Crystals of space group P-6m2: elastic constant C33 and elastic constant C13

For each of 16 crystals of space group P-6m2, the table shows the elastic constant C33 and elastic constant C13. These figures were computed with MACE-MPA-0, using MACE 0.3.16.

| crystal | C33 (GPa) | C13 (GPa) |
|---|---|---|
| Nb2P3 | 446.74 | 124 |
| TiNb3C2N2 | 426.33 | 198 |
| PdPtRu2Si2 | 369.82 | 191 |
| TiCo4W | 288.95 | 132 |
| Al6CoPt | 284.34 | 60 |
| InNi6Sn | 273.93 | 106 |
| La2GaNi8Cu | 232.90 | 83 |
| ZrMoCS | 219.83 | 125 |
| In3Pd8Sb | 192.03 | 69 |
| Ti12TlSnPb2 | 189.21 | 73 |
| Nb4ZnPbC2 | 188.10 | 91 |
| Sc2PtSnO6 | 174.26 | 104 |
| TbGaAs | 142.81 | 52 |
| Ba2Hf2Te3Se3 | 66.70 | 18 |
| Ba3Te2Se | 61.68 | 18 |
| Ba6SiTeN2 | 51.58 | 7 |

The elastic constant C33 ranges from 51.58 GPa for Ba6SiTeN2 to 446.74 GPa for Nb2P3. The elastic constant C13 mostly follows the elastic constant C33. A higher elastic constant C33 usually comes with a higher elastic constant C13. Compare Al6CoPt with Sc2PtSnO6. With 284.34 GPa against 174.26 GPa, Al6CoPt has the higher elastic constant C33. Its elastic constant C13, however, is lower, at 60 GPa against 104 GPa. Of the crystals listed, 3 contain barium. Their mean elastic constant C33 is 59.99 GPa, while the remaining crystals average 263.79 GPa.